Calculated distance to the site's neighbours and change in volume per atom of point defects in crystals that contain bismuth

The distance to the site's neighbours and change in volume per atom given here for 6 point defects in crystals that contain bismuth are calculated values (r2SCAN+D3(BJ), GPAW).

| crystal | crystal structure | defect | mean distance to neighbours (Å) | change in volume (%) |
|---|---|---|---|---|
| Bi2S3 | R-3m | 8.33% Sb | 2.990 | 0.8 |
| BiSCl | Pnma | 12.5% P | 2.683 | 0.3 |
| BiTeCl | P6_3mc | Se-doped, cell of 24 atoms | 2.921 | -0.3 |
| BiSbSe3 | Pnma | 25% Sn | 3.024 | -0.7 |
| BiI | C2/m | Te-doped, cell of 24 atoms | 2.960 | -2.0 |
| BiSbTe2Se | P2_1/m | 25% As | 2.773 | -6.1 |

The largest distance to the site's neighbours in the table is found for BiSbSe3 with 25% Sn, with 3.024 Å. The smallest distance to the site's neighbours is that of BiSCl with 12.5% P, with 2.683 Å. The data give no indication of a systematic dependence of the distance to the site's neighbours on the change in volume per atom.